# Computed density of states near the Fermi level, work function and maximum atomic spin moment for films with (110) faces

For 8 films with (110) faces, the density of states near the Fermi level, work function and maximum atomic spin moment were calculated with optB88-vdW using SIESTA 5.4.2, and the results are collected in the table below. The calculations were performed on crystal structures that had first been relaxed with PBEsol.

```
crystal	crystal structure	film	DOS within 0.2 eV of the Fermi level (states/eV per atom)	work function (eV)	max. spin moment of an atom (μB)
TiVGe4(110)	F222	8.5 Å	0.603	4.01	1.617
MnFeNiPd(110)	P4mm	7.6 Å	0.718	4.39	4.146
CrCo2Si(110)	Heusler	3.9 Å	1.183	4.56	2.373
CdCoIrSi(110)	P4mm	6.0 Å	0.868	4.61	0.641
CoNi2Cu2(110)	I4/mmm	7.0 Å	0.945	4.73	1.821
Fe2NiPt(110)	Pmmm	8.5 Å	0.851	4.94	2.932
CoPd(110)	Pmmm	6.4 Å	1.118	5.18	1.890
FeNiPt2(110)	Pmmm	8.6 Å	1.080	5.19	3.168
```

For the crystals considered here, the maximum atomic spin moment and the work function vary largely independently of each other. Averaged over the 3 crystals that contain iron, the maximum atomic spin moment is 3.415 μB. For the others, the mean is 1.668 μB.